The following table contains calculated values of the mean nearest-neighbour distance, magnetocrystalline anisotropy energy, bulk modulus and shear modulus for 11 crystals that contain manganese. The calculations were carried out in the unnamed plane-wave code with PBEsol.

| crystal | structure | mean nearest-neighbour distance (Å) | magnetic anisotropy, positive for an easy axis (meV/atom) | bulk modulus (GPa) | shear modulus (GPa) |
|---|---|---|---|---|---|
| MnAlNiAu | Pmmm | 2.6567 | -0.1310 | 162.8 | 62 |
| MnGaNiRh | Pmmm | 2.5428 | -0.1209 | 191.6 | 77 |
| MnZnNiRh | Pmmm | 2.5270 | -0.0278 | 188.5 | 72 |
| Mn3CdGe2 | P6/mmm | 2.4880 | -0.0228 | 108.6 | 62 |
| Mn4FeCo3 | P4/mmm | 2.4218 | -0.0107 | 228.9 | 110 |
| BaSrMn2F12 | R-3m | 1.9178 | -0.0096 | 57.9 | 24 |
| MnCoRhGe | F-43m | 2.5319 | 0.0000 | 219.2 | 80 |
| Mn4Co3Ni | P4/mmm | 2.4443 | 0.0003 | 204.9 | 104 |
| SrMnSeO6 | P312 | 1.8965 | 0.0107 | 116.0 | 56 |
| SrMnWO6 | P312 | 1.9622 | 0.0131 | 107.2 | 47 |
| SrMnSO6 | P312 | 1.7864 | 0.0154 | 128.9 | 63 |

A higher magnetocrystalline anisotropy energy tends to go with a smaller mean nearest-neighbour distance in this table. MnCoRhGe and Mn3CdGe2 run against this tendency. Although MnCoRhGe has the higher magnetocrystalline anisotropy energy (0.0000 meV/atom, compared with -0.0228 meV/atom for Mn3CdGe2), its mean nearest-neighbour distance of 2.5319 Å is larger than the 2.4880 Å of Mn3CdGe2. Of the crystals listed, SrMnSO6 has the highest magnetocrystalline anisotropy energy, at 0.0154 meV/atom, and MnAlNiAu the lowest, at -0.1310 meV/atom.

Some of the crystals considered here exist only on paper, and calculations of this kind give no indication of whether all of them can be made.